Band gap and ionisation energy of films that contain lead

The following table brings together 10 films that contain lead, with band gap and ionisation energy for each, as calculated with SCAN in the program VASP. The geometry of each crystal came from an earlier relaxation with PBEsol, a method other than the one used for the values here.

```
crystal	crystal structure	film	band gap (eV)	ionisation energy (eV)
Sn2Pb3Te3Se2(010)	Imm2	12.5 Å	0.637	4.17
PbSe(001)	rock salt	15.3 Å	0.842	4.55
SnPbTeSe(11-20)	R3m	8.8 Å	0.910	4.72
SnPbTeS(11-20)	R3m	8.6 Å	1.002	4.65
PbTe(001)	rock salt	19.3 Å	1.071	4.68
MgPbO3(11-20)	R3c	10.8 Å	1.095	7.28
CdPbS2(10-10)	R-3m	6.9 Å	1.438	5.73
Pb2SeS(11-20)	P3m1	10.1 Å	1.665	4.57
CdPbO2(010)	P2_1/m	8.0 Å	2.353	5.35
PbSO3(010)	P2_1/m	10.6 Å	3.402	6.46
```

- At one end of the range stands PbSO3(010), whose band gap of 3.402 eV is the largest here. At the other end is Sn2Pb3Te3Se2(010), with 0.637 eV.
- Broadly speaking, a higher ionisation energy goes hand in hand with a larger band gap in this table.
- The trend does not always hold. SnPbTeSe(11-20) has a higher ionisation energy than Pb2SeS(11-20) (4.72 eV against 4.57 eV), yet its band gap is smaller: 0.910 eV compared with 1.665 eV.
- The same kind of departure appears for MgPbO3(11-20) and CdPbO2(010). Here MgPbO3(11-20) is the crystal with the higher ionisation energy, at 7.28 eV rather than 5.35 eV, but its band gap, 1.095 eV, is smaller than the 2.353 eV of CdPbO2(010).
- Among the 3 entries that contain oxygen, the mean band gap is 2.283 eV, while for the others it is 1.081 eV.